Calculated here with PBE in VASP 6.6.1: formation energy, volume per atom and maximum atomic spin moment of 14 crystals that contain phosphorus, one row per crystal. For reference, the mean atomic mass is read off the formula rather than calculated.

| crystal | structure | mean atomic mass (u) | formation energy (eV/atom) | volume per atom (Å³) | max. spin moment of an atom (μB) |
|---|---|---|---|---|---|
| MnFe4SiP2 | I4/mcm | 46.04 | −0.310 | 11.31 | 1.72 |
| LuScMn12P7 | Pm | 52.19 | −0.727 | 12.47 | 2.53 |
| K2Fe12P7 | P-6 | 45.96 | −0.308 | 12.56 | 1.40 |
| Ta3V7P6 | P-62m | 67.83 | −0.776 | 13.36 | 0.00 |
| NbCrP | Pnma | 58.63 | −0.747 | 13.61 | 1.36 |
| LaCo2BP | Cmcm | 59.71 | −0.550 | 14.27 | 0.00 |
| Y2Co3P4 | Ibam | 53.17 | −1.042 | 15.13 | 0.52 |
| Nb3CrP3 | Cmcm | 60.52 | −0.767 | 15.58 | 2.29 |
| NiSbP | P2_13 | 70.48 | −0.237 | 16.93 | 0.00 |
| La6Ni6P17 | I-43m | 59.04 | −0.947 | 18.23 | 0.00 |
| Zr3Fe2Sb3P | P6_3/mcm | 86.85 | −0.446 | 19.30 | 2.65 |
| Ca3Mg3FeP4 | P6_3mc | 33.90 | −0.744 | 20.46 | 2.21 |
| K2CdCoP2 | Cmce | 51.91 | −0.204 | 23.89 | 1.53 |
| NaFeP2S7 | C2 | 33.20 | −0.379 | 24.13 | 0.96 |

Knowing the formation energy of a crystal here says little about its volume per atom. At the top of the range sits NaFeP2S7, with a volume per atom of 24.13 Å³. MnFe4SiP2 is at the bottom with 11.31 Å³.